For 13 point defects in crystals that contain magnesium, the table gives the outward shift of the neighbours and defect formation energy as calculated with SevenNet-l3i5+D3(BJ) in SevenNet.

\begin{tabular}{lrrrr}
\hline
crystal & crystal structure & defect & mean outward shift of neighbours (Å) & defect formation energy (eV) \\
\hline
MgGa2O4 & spinel & Ga vacancy, cell of 27 atoms & 0.20 & 9.154 \\
MgO & P4\_2/mnm & Mg vacancy, cell of 31 atoms & 0.23 & 8.936 \\
Mg2GeSnN4 & Pc & Sn vacancy, cell of 31 atoms & 0.15 & 8.862 \\
MgZn2O3 & P3m1 & Mg vacancy (site 1 of 2), cell of 35 atoms & 0.24 & 8.293 \\
MgZnO2 & Cmmm & Mg vacancy, cell of 31 atoms & 0.25 & 8.243 \\
LiMg6GaO8 & P4/mmm & O vacancy (next to 6 Mg), cell of 31 atoms & 0.01 & 7.367 \\
Mg2ZrO4 & Imma & O vacancy (next to 2 Mg and 2 Zr), cell of 27 atoms & -0.06 & 7.246 \\
Mg3Zn4SeS6 & Cm & Mg vacancy (site 1 of 3), cell of 27 atoms & -0.16 & 5.467 \\
Mg2H2O3 & P-3m1 & H vacancy, cell of 27 atoms & -0.07 & 2.825 \\
MgZn6Te2Se5 & R3m & Te vacancy (next to 4 Zn), cell of 41 atoms & -0.56 & 2.673 \\
MgZnTe2 & Pmn2\_1 & Mg vacancy, cell of 31 atoms & -0.35 & 2.499 \\
Mg3HgSe2S2 & Pmm2 & S-on-Se antisite (next to 2 Hg and 2 Mg), cell of 32 atoms & -0.09 & -0.361 \\
MgSn2O3 & P2\_1/m & Mg-on-Sn antisite (site 1 of 2), cell of 24 atoms & 0.00 & -1.822 \\
\hline
\end{tabular}

Where the defect formation energy is higher, the outward shift of the neighbours tends to be larger too. The tendency fails for the Mg vacancy in Mg3Zn4SeS6 against the Mg-on-Sn antisite in MgSn2O3: the defect formation energy of the Mg vacancy in Mg3Zn4SeS6 is higher (5.467 eV versus -1.822 eV), and still its outward shift of the neighbours is smaller (-0.16 Å versus 0.00 Å). Another exception appears when we compare the Ga vacancy in MgGa2O4 with the Mg vacancy in MgZnO2. Although the Ga vacancy in MgGa2O4 shows the higher defect formation energy (9.154 eV against 8.243 eV for the Mg vacancy in MgZnO2), its outward shift of the neighbours is smaller, with 0.20 Å against 0.25 Å. All defects here carry no charge. We compute their energies for atoms exchanged with the pure elements.